Table of longitudinal speed of sound, Young's modulus and bulk modulus for crystals of space group C2/m

Below are calculated values of longitudinal speed of sound, Young's modulus and bulk modulus for 21 crystals of space group C2/m. All calculations used PET-OMat-S in UPET.

```
crystal,longitudinal speed of sound (km/s),Young's modulus (GPa),bulk modulus (GPa)
Na7Ag2P3,3.90,19,17.18
Na4NiPdAs4,3.36,36,28.19
Pb2SeS,3.27,63,49.05
ZnCuS2,4.38,56,62.54
V2Mn2O7,6.08,80,96.52
Al5Ni,6.38,96,99.11
Al5Cu4Ag,5.53,134,101.18
Mg2TiMnPt2O8,5.16,105,116.33
Al5Fe2Ni3,6.82,212,165.17
YSc2In2N5,6.86,241,165.20
Co5Pd3,5.22,204,167.34
Sc2AlIn2N5,7.36,274,176.54
Zr5Hf2N7,6.78,332,239.84
Ni2Pt2W,4.69,249,243.52
Nb2W3Mo2,5.29,252,246.11
TaW2Mo2,5.16,282,257.16
Hf2TaNb2C5,6.78,440,269.06
W6Mo,5.17,359,287.02
TiTaWC3,6.79,445,302.47
TaIr5,5.11,451,312.66
WMo7N8,7.94,509,357.51
```

As a rule, the bulk modulus is higher for the crystals whose Young's modulus is higher. The tendency does not hold for Sc2AlIn2N5 and Ni2Pt2W. Although Sc2AlIn2N5 has the higher Young's modulus, 274 GPa against 249 GPa, its bulk modulus of 176.54 GPa is lower than the 243.52 GPa of Ni2Pt2W.

These calculations do not show whether all of these crystals can be made. Some exist only on paper.